# Substitution energy, distance to the site's neighbours and change in volume per atom of point defects in crystals that contain antimony

Listed here are 9 point defects in crystals that contain antimony together with their substitution energy, distance to the site's neighbours and change in volume per atom, each obtained from a PET-OMAD-S calculation in UPET.

| crystal | crystal structure | defect | substitution energy (eV) | mean distance to neighbours (Å) | change in volume (%) |
|---|---|---|---|---|---|
| AlIn4Sb2P3 | R3m | Si-doped, cell of 30 atoms | 0.992 | 2.4717 | -1.608 |
| PdSbSe | P2_13 | P-doped, cell of 24 atoms | 0.290 | 2.5025 | -1.408 |
| AlSb | zinc blende | As-doped, cell of 32 atoms | -0.492 | 2.5074 | -1.593 |
| Ga2SbAs | P3m1 | S-doped, cell of 36 atoms | -0.122 | 2.5128 | -0.015 |
| GaIn2SbAs2 | P3m1 | Zn-doped, cell of 24 atoms | 0.285 | 2.5154 | -0.863 |
| In3SbAs2 | Cm | Zn-doped, cell of 24 atoms | 0.308 | 2.5398 | -2.080 |
| Al3In4Sb7 | Cm | Ge-doped, cell of 42 atoms | 0.649 | 2.5981 | -0.785 |
| In2SbP | R3m | S-doped, cell of 28 atoms | -0.523 | 2.7104 | 0.821 |
| AuSb2 | Pa-3 | Bi-doped, cell of 24 atoms | 0.103 | 2.8770 | 0.673 |

Crystals with a larger change in volume per atom mostly also have a larger distance to the site's neighbours. P-doped PdSbSe goes against this trend. Its change in volume per atom is larger than that of Zn-doped In3SbAs2, -1.408 % against -2.080 %. Yet its distance to the site's neighbours is smaller, 2.5025 Å against 2.5398 Å. The energies listed are for neutral defects, where atoms are exchanged with the pure elements.